Calculations with PBE in the unnamed code gave the mean nearest-neighbour distance and elastic constant C33 listed here for 13 crystals of space group P4/mmm.

```
crystal     mean nearest-neighbour distance (Å)  C33 (GPa)
NaSc2HgTe4                               3.0132      88.00
NiAg                                     2.7111     153.93
CaMgNb2P4                                2.6026     260.88
Mg6Zn2AlN                                2.4546      97.15
YCd4AsO4                                 2.3414     121.92
BaSrPb2O6                                2.3286     206.13
HfTaC2                                   2.2740     596.10
Ba2SrZr3O9                               2.2707     297.09
CaHf2PbO6                                2.2384     326.02
K2IrMoO6                                 2.1090     381.26
LiTi2BiO6                                2.0874     288.87
KScTi2O6                                 2.0724     375.27
TiAu2MoO6                                2.0679     267.11
```

On the whole, the mean nearest-neighbour distance fell as the elastic constant C33 rose, though not in every case. A counterexample was HfTaC2 compared with TiAu2MoO6. Its elastic constant C33 of 596.10 GPa exceeded the 267.11 GPa of TiAu2MoO6, but its mean nearest-neighbour distance of 2.2740 Å was larger than the 2.0679 Å of TiAu2MoO6. For elastic constant C33, the extremes were HfTaC2 at 596.10 GPa and NaSc2HgTe4 at 88.00 GPa.

Some of these crystals exist only on paper, and the calculations did not show whether all of them can be made.